I used SIESTA with vdW-DF2 to calculate the effective electron mass and band gap of 11 crystals that contain oxygen, and the table lists the results. The geometry of each crystal comes from a prior relaxation with PBE. These calculations say nothing about whether every crystal listed can be made, and some exist only on paper.

```
crystal             electron mass (mₑ)  band gap (eV)
LiLa2RuO6 (P2_1/c)               1.493          0.394
MgCd3O4 (P-43m)                  0.125          0.546
LiNiIO6 (P312)                   2.362          1.109
KNaTaNbO6 (Pmm2)                 0.425          1.810
LuGaIn2O6 (R3)                   0.237          1.910
LaGa2BiO6 (P-3m1)                0.577          2.249
ScGaIn2O6 (R3)                   0.284          2.257
La2MgTiO6 (P2_1/c)               2.342          3.196
Zn3P2O8 (C2/c)                   0.426          3.436
LuYTa2O8 (P2)                    2.132          4.076
Ba2ZnB6O12 (R-3)                 0.537          4.909
```

LiNiIO6 has the largest effective electron mass in the table, at 2.362 mₑ, while MgCd3O4 has the smallest, at 0.125 mₑ. No clear trend links the band gaps in the table to the effective electron masses.